Below you will find maximum atomic spin moment and density of states near the Fermi level of 6 point defects in crystals that contain boron. The numbers come from PBE calculations run in VASP. The geometries were taken as relaxed with PBEsol, a different method from the one used for these results.

| crystal | crystal structure | defect | max. spin moment of an atom (μB) | DOS within 0.4 eV of the Fermi level (states/eV per atom) |
|---|---|---|---|---|
| MnB2 | P6/mmm | B vacancy, cell of 23 atoms | 2.12 | 0.33 |
| CrFeB4 | P-6m2 | B vacancy (site 1 of 2), cell of 23 atoms | 0.82 | 0.51 |
| FeCoB2 | Pmn2_1 | 25% Al | 0.58 | 0.52 |
| FeNiB2 | I-4m2 | 25% Cu | 0.74 | 0.53 |
| Fe2NiB3 | Cmcm | 12.5% Mn | 1.39 | 0.58 |
| CrB2 | P6/mmm | B vacancy, cell of 23 atoms | 0.95 | 0.59 |

Knowing the density of states near the Fermi level of a crystal here tells you little about its maximum atomic spin moment. The density of states near the Fermi level is highest for the B vacancy in CrB2, at 0.59 states/eV per atom, and lowest for the B vacancy in MnB2, at 0.33 states/eV per atom.